The table below lists the layer spacing and mean nearest-neighbour distance of 17 sheets that contain antimony, which I calculated with PET-OMAD-S+D3(BJ) in UPET 0.3.1.

| crystal | form | layer spacing (Å) | mean nearest-neighbour distance (Å) |
|---|---|---|---|
| Sb2S3 | 3 layers | 8.87 | 2.68 |
| BiSbS3 | 2 layers | 8.91 | 2.68 |
| Bi2Sb2Te2SeS3 | 2 layers | 9.26 | 2.76 |
| Bi2Sb2Te3S3 | 2 layers | 9.37 | 2.79 |
| Sb2TeSeS | parallel, Te over Se | 9.38 | 2.83 |
| Sb2TeSe2 | 2 layers | 9.43 | 2.88 |
| Sb2Te2S | 2 layers | 9.48 | 2.87 |
| Sb4Te3S3 | 2 layers | 9.51 | 2.74 |
| Sb2Te2Se | 3 layers | 9.55 | 2.92 |
| BiSb5Te6Se3 | 2 layers | 9.62 | 2.95 |
| BiSbTe2Se | 3 layers | 9.63 | 2.98 |
| Bi3SbTe3Se3 | 2 layers | 9.73 | 2.89 |
| ScSbTe2Se | turned 180°, Se over a deeper Te | 9.73 | 2.81 |
| BiSb5Te9 | 2 layers | 9.79 | 2.99 |
| BiSb3Te6 | 2 layers | 9.80 | 2.99 |
| Bi3SbTe6 | 2 layers | 9.88 | 3.03 |
| BiSbTe3 | turned 180°, Te over Te | 10.95 | 3.01 |

If we sort the table by layer spacing, Sb2S3 comes at one end with 8.87 Å and BiSbTe3 at the other with 10.95 Å. Where the layer spacing is larger, the mean nearest-neighbour distance is mostly larger as well. Not every pair fits. For ScSbTe2Se and Sb2Te2Se the layer spacing is 9.73 Å and 9.55 Å, the mean nearest-neighbour distance 2.81 Å and 2.92 Å, so ScSbTe2Se has the smaller mean nearest-neighbour distance in spite of its larger layer spacing. The 7 crystals that contain sulfur have a mean layer spacing of 9.25 Å, the others one of 9.81 Å.